Calculated distance to the site's neighbours and density of states near the Fermi level for point defects in crystals that contain silicon

Each row of the table is one of 7 point defects in crystals that contain silicon. The columns hold distance to the site's neighbours and density of states near the Fermi level. These were obtained from calculations with PBE in SIESTA 5.4.2.

| crystal | crystal structure | defect | mean distance to neighbours (Å) | DOS within 0.4 eV of the Fermi level (states/eV per atom) |
|---|---|---|---|---|
| Ti3TaSi4 | Pmmm | 8.33% Hf | 2.87 | 0.602 |
| W2Si3C5 | P3m1 | 20% N | 2.05 | 0.414 |
| NiPt4Si5 | P3m1 | 6.67% Al | 2.60 | 0.371 |
| HfTiSi2Ge2 | F222 | 25% Sn | 2.94 | 0.362 |
| SiGe2Sn | Pm | 16.7% As | 2.60 | 0.195 |
| BaMg4Si3 | P4/mmm | 16.7% Ge | 2.53 | 0.173 |
| WSi2 | I4/mmm | 10% Sn, +2% biaxial strain in the (001) plane | 2.75 | 0.151 |

The distance to the site's neighbours does not follow the density of states near the Fermi level in any clear way here. Of all crystals in the table, HfTiSi2Ge2 with 25% Sn has the largest distance to the site's neighbours, with 2.94 Å. W2Si3C5 with 20% N has the smallest, with 2.05 Å.